### Results for crystals that contain aluminium: volume per atom and density

This table collects calculated values of volume per atom and density for 8 crystals that contain aluminium. The calculations used r2SCAN+D3(BJ) as implemented in the unnamed plane-wave code.

| crystal | volume per atom (Å³) | density (g/cm³) |
|---|---|---|
| AlInP2 (F-43m) | 22.74 | 3.720 |
| Mg2Al2Se5 (P-3m1) | 22.99 | 3.992 |
| AlAgSeS (R3m) | 23.06 | 4.426 |
| Al2TeSe2 (R-3m) | 23.17 | 4.865 |
| AlGa3GeSb2Te (Cm) | 27.41 | 5.149 |
| V2Al (I4/mmm) | 13.75 | 5.186 |
| AlGa2N3 (Cm) | 10.95 | 5.267 |
| Al3Tl3TeSe5 (Cm) | 28.82 | 5.842 |

Within this set, knowing the volume per atom of a crystal says little about its density. Dividing the mean atomic mass by the volume per atom gives the density. If the mass is in u and the volume in Å³, the ratio must be multiplied by 1.6605 to obtain g/cm³.